**Comparing surface energy and work function across films with (100) faces**

This table lists the surface energy and work function of 10 films with (100) faces. The values were calculated with PBE in Quantum ESPRESSO 7.5.

```
crystal,crystal structure,film,surface energy (J/m²),work function (eV)
Li3Mg2(100),C2/m,14.4 Å,0.8,3.635
NbMo(100),Cmmm,12.9 Å,3.0,3.749
ReW4(100),C2/m,12.9 Å,3.5,4.356
WMoC2(100),Imm2,4.4 Å,3.6,4.372
RuTe2(100),Pnnm,13.4 Å,1.3,4.489
RuSe2(100),Pnnm,9.8 Å,1.5,4.769
Al4GaN5(100),C2/m,4.2 Å,3.7,4.849
Co3NiPd2O6(100),C2/m,7.1 Å,1.0,4.945
CuSeS(100),Pca2_1,12.0 Å,0.2,5.100
IrWO4(100),Cmmm,6.6 Å,1.4,5.687
```

Among these crystals, the work function is largest for IrWO4(100), with 5.687 eV. It is smallest for Li3Mg2(100), with 3.635 eV. Knowing the surface energy of a crystal in this table does not help much to guess its work function.